# Calculated change in volume per atom and gap between filled and empty levels of calcium-doped crystals

For 9 calcium-doped crystals, we calculated the change in volume per atom and gap between filled and empty levels with PBEsol, using GPAW, and the results are collected in the table below.

\begin{tabular}{lrrrr}
\hline
crystal & crystal structure & defect & change in volume (\%) & gap between filled and empty levels (eV) \\
\hline
BaCl2 & fluorite & Ca-doped, cell of 24 atoms & -2.98 & 4.989 \\
SrC2S2N2 & C2/c & Ca-doped, cell of 28 atoms & -2.56 & 3.552 \\
BaAuAs & P6\_3/mmc & Ca-doped, cell of 24 atoms & -2.05 & 0.000 \\
SrTiO3 & cubic perovskite & Ca-doped, cell of 40 atoms & -0.47 & 1.857 \\
InAs & zinc blende & Ca-doped, cell of 32 atoms & 1.42 & 0.000 \\
Sc2CdS4 & spinel & Ca-doped, cell of 28 atoms & 1.83 & 1.207 \\
Cu2ZnSnS4 & I-42m & Ca-doped, cell of 32 atoms & 2.95 & 0.064 \\
SnS2 & I4\_1/amd & Ca-doped, cell of 24 atoms & 3.57 & 0.000 \\
LiC & Immm & Ca-doped, cell of 32 atoms & 3.96 & 0.000 \\
\hline
\end{tabular}

The gap between filled and empty levels and the change in volume per atom largely run against each other, so a larger gap between filled and empty levels mostly comes with a smaller change in volume per atom. Compare Ca-doped Sc2CdS4 with Ca-doped BaAuAs. The gap between filled and empty levels is larger for Ca-doped Sc2CdS4 (1.207 eV against 0.000 eV), but the change in volume per atom of Ca-doped Sc2CdS4 is larger (1.83 % against -2.05 %).